### Progress table: defect formation energy and outward shift of the neighbours of point defects in crystals that contain calcium

In this round I calculated defect formation energy and outward shift of the neighbours for 11 point defects in crystals that contain calcium using UPET 0.3.1 with PET-MAD-S 1.6, and I list the values here.

```
crystal	crystal structure	defect	defect formation energy (eV)	mean outward shift of neighbours (Å)
CaGa2P2	P6_3/mmc	Ga-on-P antisite, cell of 30 atoms	2.21	0.01
CaZn2BiAs	P3m1	Zn vacancy (4-fold site), cell of 29 atoms	0.59	-0.19
CaIn2	P6_3/mmc	Ca-on-In antisite, cell of 36 atoms	3.17	0.05
CaZrPt6B	P4mm	B vacancy, cell of 35 atoms	1.26	-0.13
CaN2	I4/mmm	N vacancy, cell of 23 atoms	0.41	-0.66
BaCaAl4	Pmmm	Al-on-Ca antisite, cell of 24 atoms	2.46	0.22
CaLaCd2	Heusler	Ca-on-La antisite, cell of 32 atoms	0.18	0.01
Ca2MgCdI2N2	Cmm2	Mg-on-Ca antisite, cell of 32 atoms	0.86	-0.16
SrCa3Pb12	Im-3m	Pb vacancy, cell of 31 atoms	0.71	-0.06
Ca3SnO	Pm-3m	Ca vacancy, cell of 34 atoms	2.16	0.18
CaPbB4C4	I422	Pb-on-Ca antisite, cell of 40 atoms	3.73	0.06
```

On the whole, a larger outward shift of the neighbours is mostly found in the crystals whose defect formation energy is higher. I note an exception in the Mg-on-Ca antisite in Ca2MgCdI2N2 compared with the Ca-on-La antisite in CaLaCd2: its defect formation energy is higher (0.86 eV versus 0.18 eV), while its outward shift of the neighbours is smaller (-0.16 Å versus 0.01 Å). Of the crystals in the table, the Pb-on-Ca antisite in CaPbB4C4 has the highest defect formation energy (3.73 eV) and the Ca-on-La antisite in CaLaCd2 the lowest defect formation energy (0.18 eV). For the defects, which are neutral, I give energies for atoms exchanged with the pure elements.